This table holds calculated density of states near the Fermi level and work function for 17 films with (110) faces. The calculations used PBE and were run in GPAW 26.7.0. Before these calculations, I relaxed the crystal structures with PBEsol.

```
crystal         crystal structure                     film  DOS within 0.2 eV of the Fermi level (states/eV per atom)  work function (eV)
Au(110)                         –  13 Å, Au at the surface                                                       0.28                4.96
AgSe(110)             zinc blende                    8.3 Å                                                       0.90                5.64
HfC(110)                rock salt                    9.8 Å                                                       0.32                3.51
TiN(110)                rock salt                    7.4 Å                                                       0.50                3.08
NiGe(110)                    Pnma                    8.7 Å                                                       0.42                4.47
ScCoSn(110)                  Fmmm                    4.6 Å                                                       0.81                3.70
AlPd(110)               CsCl type                   12.9 Å                                                       0.35                4.75
TiWSi4(110)                  F222                    8.1 Å                                                       0.50                4.29
LiAl2Rh(110)              Heusler                    8.5 Å                                                       0.44                3.79
HfRu(110)               CsCl type                   13.6 Å                                                       0.52                4.27
In(110)                         –  10 Å, In at the surface                                                       0.47                3.69
Al4Cu3Pt2(110)                  –  12 Å, Pt at the surface                                                       0.33                4.71
NbWC2(110)                 P4/mmm                    4.4 Å                                                       0.55                3.86
MgIn(110)                  P4/mmm                   18.3 Å                                                       0.42                3.90
NiPtSiGe(110)                P4mm                    9.4 Å                                                       0.24                4.67
Pt(110)                       fcc                    6.9 Å                                                       1.83                5.10
LiIn(110)                       –  10 Å, Li at the surface                                                       0.42                3.27
```

I see no clear connection between the density of states near the Fermi level and the work function of these crystals. In this set, Pt(110) has the highest density of states near the Fermi level and NiPtSiGe(110) the lowest density of states near the Fermi level, with values of 1.83 states/eV per atom and 0.24 states/eV per atom.